Using VASP at the PBE level, we have calculated the formation energy, mean nearest-neighbour distance and degree of spin polarisation near the Fermi level of 11 crystals that contain molybdenum. The results are collected in the table below. The column for mean atomic mass is taken from the formula and is not a result of the calculations.

```
crystal              formation energy (eV/atom)  mean nearest-neighbour distance (Å)  degree of spin polarisation (%)  mean atomic mass (u)
AlFe3Mo3Ge (Pm)                            0.01                               2.5897                              2.2                  69.4
TaCo6Mo (P4/mmm)                          -0.13                               2.5208                              8.6                  78.8
Fe3Mo3GeSn (Pm)                            0.12                               2.5940                              9.9                  80.8
TaCo3Ir3Mo (Pm)                           -0.33                               2.6004                             12.9                 128.8
FeMo (R-3m)                                0.32                               2.6620                             15.1                  75.9
FeMoB2 (I4_1md)                           -0.38                               2.0297                             26.5                  43.4
Co2Mo (cubic Laves)                        0.03                               2.4750                             34.3                  71.3
MnMoN2 (P-6m2)                            -0.31                               2.1265                             53.1                  44.7
Fe2MoB4 (Immm)                            -0.40                               1.9445                             63.4                  35.8
Li2IrMoO6 (R-3)                           -1.64                               1.9474                             65.7                  39.8
MoO2 (rutile)                             -1.78                               1.9740                             66.8                  42.6
```

MoO2 shows the highest degree of spin polarisation near the Fermi level of the set (66.8 %). At the other end lies AlFe3Mo3Ge, with 2.2 %. In broad terms, the degree of spin polarisation near the Fermi level tends to be lower where the mean nearest-neighbour distance is larger. FeMo and AlFe3Mo3Ge run counter to this tendency. The mean nearest-neighbour distance of FeMo (2.6620 Å) exceeds that of AlFe3Mo3Ge (2.5897 Å), whereas the degree of spin polarisation near the Fermi level of FeMo (15.1 %) is higher than that of AlFe3Mo3Ge (2.2 %).